**Elastic constant C13, mean nearest-neighbour distance, elastic constant C12 and elastic constant C33: results for crystals that contain lead**

Below are 8 crystals that contain lead with their elastic constant C13, mean nearest-neighbour distance, elastic constant C12 and elastic constant C33. We computed them with PBEsol, using VASP.

```
crystal,C13 (GPa),mean nearest-neighbour distance (Å),C12 (GPa),C33 (GPa)
Ti2SnPbO6 (P4mm),66,1.97,57.71,47.01
Ca3La3CdPb (R-3m),17,3.48,22.71,67.31
GePbSeS (R3m),35,2.78,28.80,67.79
PbSnS2 (R-3m),47,2.89,30.43,87.35
BaPbF6 (R-3m),28,2.17,40.36,112.66
BaPbO2 (R-3m),37,2.31,22.92,161.34
NaPbO2 (P4/mmm),42,2.27,72.52,310.46
Si4PbC5 (I-4),123,1.92,91.26,337.36
```

- The largest mean nearest-neighbour distance is found for Ca3La3CdPb (3.48 Å), the smallest mean nearest-neighbour distance for Si4PbC5 (1.92 Å).
- In most cases, the crystal with the larger mean nearest-neighbour distance has the lower elastic constant C12.
- Compare PbSnS2 and BaPbO2. PbSnS2 has a larger mean nearest-neighbour distance (2.89 Å, against 2.31 Å for BaPbO2), but a higher elastic constant C12 (30.43 GPa, against 22.92 GPa).